This table contains 10 crystals of space group P1 together with their band gap and density. None of the values were taken from elsewhere, since I calculated all of them with r2SCAN in VASP.

| crystal | band gap (eV) | density (g/cm³) |
|---|---|---|
| SiGeO4 | 5.1 | 2.5 |
| Si3GeN4O2 | 4.9 | 3.3 |
| Zn4Sn4SbP7 | 0.7 | 4.7 |
| Be2SiSnSb2As2 | 0.4 | 5.0 |
| Hf2Sn2Te3Se4S | 0.8 | 5.2 |
| ZnCd2HgS4 | 1.2 | 5.4 |
| ZnCd6HgSe8 | 0.9 | 5.8 |
| SrCa3In2Pd4 | 0.0 | 6.0 |
| Zn2SnPbSb2As2 | 0.0 | 6.1 |
| TaNbP2 | 0.0 | 8.8 |

As far as I can see, the density tends to be lower where the band gap is larger, with some exceptions. An example that breaks the pattern is ZnCd2HgS4 compared with Zn4Sn4SbP7. Its band gap (1.2 eV) is larger than that of Zn4Sn4SbP7 (0.7 eV), and still its density (5.4 g/cm³) is higher than the 4.7 g/cm³ of Zn4Sn4SbP7.